The following table contains calculated values of densities of states near the Fermi level for 13 crystals of three elements. The calculations were carried out in CP2K with PBE. The structures were not relaxed in these calculations. They had already been relaxed with PBEsol. The mean atomic mass is not calculated in the same way as the other columns. It is obtained from the formula alone.

```
crystal          structure  DOS within 0.2 eV of the Fermi level (states/eV per atom)  mean atomic mass (u)
Ti6ZnNi               Pm-3                                                        1.3                  51.4
MnFe6Co               Pmm2                                                        1.2                  56.1
Cr3GaN               Pm-3m                                                        1.0                  47.9
BaHfSe2                R3m                                                        0.9                 118.4
MnCrTe2              P-3m1                                                        0.6                  90.5
NbAl2Ru3            P4/mmm                                                        0.4                  75.0
Co2RuSi6             P-3m1                                                        0.4                  43.0
CuSnO2              P4/nmm                                                        0.3                  53.6
VW2Si6                Immm                                                        0.3                  65.2
Hf2Ta3C5              Immm                                                        0.3                  96.0
CaTaO3    cubic perovskite                                                        0.2                  53.8
CoSbS               Pmn2_1                                                        0.2                  70.9
NaW2O6               Fm-3m                                                        0.1                  54.1
```

From these values, no clear connection between mean atomic mass and density of states near the Fermi level can be drawn. When the mean density of states near the Fermi level is taken separately, 0.2 states/eV per atom is obtained for the 3 crystals that contain oxygen and 0.7 states/eV per atom for the others.